Crystals of two elements compared by longitudinal speed of sound, shear modulus and Poisson's ratio

Here are 8 crystals of two elements, each with its longitudinal speed of sound, shear modulus and Poisson's ratio. None of these numbers is measured. They come from CHGNet 0.3.0+D3(BJ) calculations that I ran in the chgnet package.

```
crystal    structure  longitudinal speed of sound (km/s)  shear modulus (GPa)  Poisson's ratio
CdS      zinc blende                                 4.3                19.93           0.3501
GaAs     zinc blende                                 4.4                 4.39           0.4776
MgTe       rock salt                                 4.1                16.92           0.3754
HfSe2           Pa-3                                 4.6                26.01           0.4078
ZnTe          P6_222                                 3.3                 7.29           0.4417
AlSb     zinc blende                                 3.6                 1.69           0.4846
AlAs     zinc blende                                 3.8                 6.86           0.4257
CdTe     zinc blende                                 2.4                 1.83           0.4719
```

As a rule of thumb, the shear modulus and the Poisson's ratio pull in opposite directions here: where the shear modulus is higher, the Poisson's ratio tends to be lower. GaAs and CdTe break the pattern. With 4.39 GPa, GaAs has the higher shear modulus (against 1.83 GPa for CdTe), while its Poisson's ratio of 0.4776 is higher than the 0.4719 of CdTe. The highest shear modulus in the table belongs to HfSe2, at 26.01 GPa, and the lowest to AlSb, at 1.69 GPa.